We calculated the band gaps for 12 crystals of space group C2/m using AM05 in Quantum ESPRESSO 7.5, and the results are gathered in the table. The geometries used here come from an earlier relaxation with PBE, not with the method that produced the tabulated values. No calculation is behind the mean atomic mass. It is fixed by the composition given in the formula.

| crystal | mean atomic mass (u) | band gap (eV) |
|---|---|---|
| Lu2Si2O7 | 47.1 | 4.9 |
| LaLuO3 | 72.4 | 3.8 |
| LuScO3 | 53.6 | 3.8 |
| Rb4PdPtC4 | 69.1 | 1.4 |
| MgPbC2N4 | 38.9 | 1.0 |
| Y4PClO4 | 48.6 | 0.7 |
| MgSnC2N4 | 27.9 | 0.5 |
| Sc2AlN3 | 26.5 | 0.4 |
| SiGe2Sn | 73.0 | 0.0 |
| Au | 197.0 | 0.0 |
| V2CoNiSi8 | 37.0 | 0.0 |
| CoNiRu2Si8 | 45.4 | 0.0 |

For the 3 entries that contain lutetium, the band gap averages 4.2 eV. For all other entries the average is 0.4 eV. Knowing the band gap of a crystal here tells you little about its mean atomic mass, because the two do not track each other in any clear way.